## Computed maximum zone-centre phonon frequency without LO shift, minimum optical phonon frequency and mean nearest-neighbour distance for a set of crystals that contain gold

For 13 crystals that contain gold, the table gives the maximum zone-centre phonon frequency without LO shift, minimum optical phonon frequency and mean nearest-neighbour distance as calculated with r2SCAN. The calculations were run in the unnamed plane-wave code.

| crystal | max. phonon at Γ, no LO shift (cm⁻¹) | min. optical phonon at Γ (cm⁻¹) | mean nearest-neighbour distance (Å) |
|---|---|---|---|
| AuBO2 (P3m1) | 1511.07 | −209.23 | 1.656 |
| NaAuTe (P4/nmm) | 150.38 | −51.50 | 3.008 |
| Y2ScAu3O6 (C2/m) | 664.29 | −39.61 | 2.076 |
| AgAuTe4 (P2/c) | 169.97 | 42.67 | 2.711 |
| In7Au4Sb (P-43m) | 145.79 | 48.46 | 2.849 |
| AuPd2Sn (P4/mmm) | 181.54 | 52.04 | 2.812 |
| InAu2Sn (P-6m2) | 151.30 | 52.77 | 2.828 |
| AlCuAu2 (I-4m2) | 219.04 | 79.24 | 2.699 |
| LiAu (NiAs type) | 335.56 | 79.33 | 2.664 |
| Zr2Au (I4/mmm) | 216.60 | 86.72 | 2.985 |
| AgAu2Pd (F-43m) | 159.26 | 99.90 | 2.798 |
| LiAuF6 (R-3) | 626.97 | 125.71 | 1.924 |
| AlGaAu (half-Heusler) | 230.53 | 158.79 | 2.611 |

As a general tendency, the mean nearest-neighbour distance and the maximum zone-centre phonon frequency without LO shift move in opposite directions: crystals whose mean nearest-neighbour distance is larger usually have a lower maximum zone-centre phonon frequency without LO shift. One exception is Zr2Au compared with AgAu2Pd: its mean nearest-neighbour distance is larger, 2.985 Å against 2.798 Å, but its maximum zone-centre phonon frequency without LO shift of 216.60 cm⁻¹ is higher than the 159.26 cm⁻¹ of AgAu2Pd. At 1511.07 cm⁻¹, the maximum zone-centre phonon frequency without LO shift of AuBO2 is the highest in this set, while In7Au4Sb has the lowest maximum zone-centre phonon frequency without LO shift, 145.79 cm⁻¹. When reading the table of phonon frequencies, treat a negative value as an imaginary frequency. Its presence shows that this form of the structure is not stable.